### Crystals that contain vanadium: calculated maximum atomic spin moment, volume per atom and formation energy

Using VASP with PBE, we obtained the maximum atomic spin moment, volume per atom and formation energy of 8 crystals that contain vanadium, listed below. Unlike the other columns, the mean atomic mass follows from the composition.

```
crystal,structure,max. spin moment of an atom (μB),mean atomic mass (u),volume per atom (Å³),formation energy (eV/atom)
V6CoNi6,R-3m,0.9,55,12.0,-0.13
VZn9Au4,C2/m,1.4,102,16.3,-0.10
Nb6V4Pt5,P4_2/mnm,0.0,116,16.1,-0.44
V4FeSiC2,I4/mcm,1.6,39,10.6,-0.39
VBi6P4,P6_3mc,0.0,130,30.1,0.16
ZrHf3V2,Fd-3m,0.0,121,19.3,0.12
V3Cr3B8,Pmm2,0.0,28,8.2,-0.67
V4W4Si3Sn,P-43m,1.1,95,18.0,0.62
```

The formation energy is highest for V4W4Si3Sn (0.62 eV/atom) and lowest for V3Cr3B8 (-0.67 eV/atom). The volume per atom and the formation energy broadly rise together: where the volume per atom is larger, the formation energy is mostly higher. Compare Nb6V4Pt5 and V6CoNi6: the volume per atom is larger for Nb6V4Pt5 (16.1 Å³ against 12.0 Å³), while the formation energy of Nb6V4Pt5 is lower (-0.44 eV/atom against -0.13 eV/atom).

As is usual for PBE, volumes are slightly larger than measured and densities slightly lower.